## Data: effective electron mass and band gap of crystals of four elements

Calculated effective electron mass and band gap of 6 crystals of four elements are given below. Method: PBE. Program: GPAW 26.7.0. Before these calculations, all structures had been relaxed with LDA. Mean atomic mass: from the formula, not from the calculations.

| crystal | structure | mean atomic mass (u) | electron mass (mₑ) | band gap (eV) |
|---|---|---|---|---|
| ScAl2GaN4 | P3m1 | 28.08 | 0.9 | 2.998 |
| Li2MoSnO6 | R-3 | 32.45 | 1.1 | 2.444 |
| Sr2ZrPbO6 | P4/mmm | 56.97 | 0.3 | 2.202 |
| NaAg2PS4 | P-42_1m | 49.74 | 0.3 | 1.461 |
| Cs2RbTaSe8 | I-42m | 97.00 | 0.7 | 0.622 |
| Al3SbAsP | P3m1 | 51.43 | 0.3 | 0.489 |

Of the crystals listed, ScAl2GaN4 has the largest band gap and Al3SbAsP the smallest. In most cases, the higher the mean atomic mass, the smaller the band gap. Compare Sr2ZrPbO6 and NaAg2PS4: mean atomic mass 56.97 u against 49.74 u, band gap 2.202 eV against 1.461 eV. Here the higher mean atomic mass comes with a band gap that is larger.